## Calculated density and volume per atom of crystals of space group F-43m that contain molybdenum

This table holds the density and volume per atom for 10 crystals of space group F-43m that contain molybdenum. None of it is measured: the numbers were computed with PBE, using VASP 6.6.1. The mean atomic mass column is taken from the formula, not from any of the runs.

```
crystal  density (g/cm³)  volume per atom (Å³)  mean atomic mass (u)
CuMoH6              4.62                   7.4                    21
Cu5Mo               8.90                  12.9                    69
MoSi5               4.61                  14.2                    39
VMoS4               5.20                  14.7                    46
Cu2Mo               8.28                  14.9                    74
TiMoS4              4.95                  15.2                    45
Mo5Te               9.77                  17.2                   101
Mo3Si               7.03                  18.6                    79
CsMo4Pb             9.64                  20.8                   121
HfMoTe5             5.19                  41.7                   130
```

Crystals with a larger volume per atom tend to have a higher mean atomic mass as well, though this is a tendency and not a strict rule. An exception to watch for is TiMoS4. Its volume per atom of 15.2 Å³ is above the 12.9 Å³ of Cu5Mo, and still its mean atomic mass (45 u) is lower than that of Cu5Mo (69 u). The largest volume per atom belongs to HfMoTe5, with 41.7 Å³, and the smallest volume per atom to CuMoH6, with 7.4 Å³.